The following values of volume per atom, formation energy and net spin moment per atom were computed for 14 crystals of three elements. All calculations were performed with PBE+U in VASP.

| crystal | structure | volume per atom (Å³) | formation energy (eV/atom) | net moment per atom (μB) |
|---|---|---|---|---|
| GdRhSb2 | P4/nmm | 23.5 | −0.769 | 0.000 |
| SrMn2F8 | I422 | 15.7 | −3.144 | 0.000 |
| Ta2Co3O8 | P-1 | 11.4 | −2.409 | 0.000 |
| GdRe4Si6 | I-42m | 17.4 | −0.106 | 0.000 |
| K14Ni2O9 | P1 | 20.9 | −1.236 | 0.160 |
| MnCu2F6 | P2_1/c | 12.5 | −2.204 | 0.333 |
| V2O3F | C2/m | 11.0 | −2.669 | 0.500 |
| CoCu2F5 | C2/c | 12.3 | −1.859 | 0.500 |
| EuCo4C | P6/mmm | 12.6 | 0.074 | 0.521 |
| Mn2As3O10 | P2_1/m | 14.0 | −1.766 | 0.600 |
| Mn2Bi2O7 | C2/m | 16.4 | −1.479 | 0.803 |
| EuRh4B | P6/mmm | 15.8 | −0.317 | 1.098 |
| Mn6WO12 | R-3 | 10.9 | −2.010 | 1.263 |
| Eu4I6O | P6_3mc | 35.8 | −2.154 | 2.545 |

No clear relation between the formation energy and the net spin moment per atom can be seen in this table. The table may be divided into the 3 crystals that contain europium and the others. The mean net spin moment per atom is 1.388 μB in the first group and 0.378 μB in the second.